## Computed work function and density of states near the Fermi level across sheets that contain niobium

The table below lists the work function and density of states near the Fermi level of 7 sheets that contain niobium, all calculated with rev-vdW-DF2 in CP2K. Before these calculations, the crystal structures had been relaxed with PBE+D3(BJ).

| crystal | form | work function (eV) | DOS within 0.2 eV of the Fermi level (states/eV per atom) |
|---|---|---|---|
| NbS2 | 4 layers | 6.251 | 0.9 |
| NbW2S6 | 2 layers | 6.007 | 0.4 |
| NbWMoS6 | 2 layers | 5.951 | 0.4 |
| NbWMo2S8 | single layer | 5.921 | 0.3 |
| TaNbPdS6 | 2 layers | 5.739 | 0.2 |
| NbWSe4 | 2 layers | 5.530 | 0.5 |
| NbIN | turned 180°, I over I | 3.792 | 0.5 |

Set side by side, the densities of states near the Fermi level and work functions in the table do not follow each other in any obvious way. Looking at density of states near the Fermi level alone, NbS2 leads with 0.9 states/eV per atom, and TaNbPdS6 trails with 0.2 states/eV per atom.